For 8 crystals that contain bismuth, we calculated the effective hole mass and band gap. The calculations used r2SCAN and were carried out in VASP. Before these calculations, the structures had already been relaxed with PBE+D3(BJ). The mean atomic mass needs no simulation. Each formula determines it.

| crystal | mean atomic mass (u) | hole mass (mₑ) | band gap (eV) |
|---|---|---|---|
| BiSbTe3 (P2/m) | 143 | 0.065 | 0.342 |
| BiSb3Te2Se4 (Pm) | 115 | 0.119 | 0.399 |
| Bi2Sb2Te3S3 (Cm) | 114 | 0.240 | 0.444 |
| Bi2Sb2Se3S3 (Cm) | 99 | 0.584 | 0.653 |
| Bi3SbS6 (R3m) | 94 | 0.349 | 0.656 |
| BiSeS (C2/m) | 107 | 0.491 | 0.911 |
| BaBiS2F (P4/nmm) | 86 | 0.648 | 1.103 |
| BiTeF (P6_3mc) | 119 | 0.414 | 1.220 |

The effective hole mass and the band gap mostly move together. A larger effective hole mass usually comes with a larger band gap. The tendency does not hold for Bi2Sb2Se3S3 and BiTeF. Of the two, Bi2Sb2Se3S3 has the larger effective hole mass, at 0.584 mₑ compared with 0.414 mₑ. But its band gap of 0.653 eV is smaller than the 1.220 eV of BiTeF. The band gap is largest for BiTeF (1.220 eV) and smallest for BiSbTe3 (0.342 eV).

Computing a crystal's properties does not show that it can be made. Several of these crystals exist only on paper.